## Calculated minimum optical phonon frequency and elastic constant C11 of crystals of space group P4/mmm

The table lists the minimum optical phonon frequency and elastic constant C11 of 8 crystals of space group P4/mmm, all calculated with PBE in VASP 6.6.1.

| crystal | min. optical phonon at Γ (cm⁻¹) | C11 (GPa) |
|---|---|---|
| HfTiC2 | 217.5 | 470 |
| Ga2Co | 111.5 | 191 |
| Ca6SbPCl6 | 54.6 | 82 |
| NaLaBiI | 30.4 | 59 |
| CsKF2 | −27.1 | 40 |
| NaCuI2 | −79.6 | 41 |
| Ba2TaInO6 | −151.4 | 279 |
| ScBN2 | −742.7 | 432 |

The elastic constant C11 gives no clear indication of the minimum optical phonon frequency here. The highest minimum optical phonon frequency in the table belongs to HfTiC2 (217.5 cm⁻¹), the lowest to ScBN2 (−742.7 cm⁻¹).

Phonon frequencies below zero in the table are imaginary frequencies written with a minus sign. They show that the structure, as given, is not stable.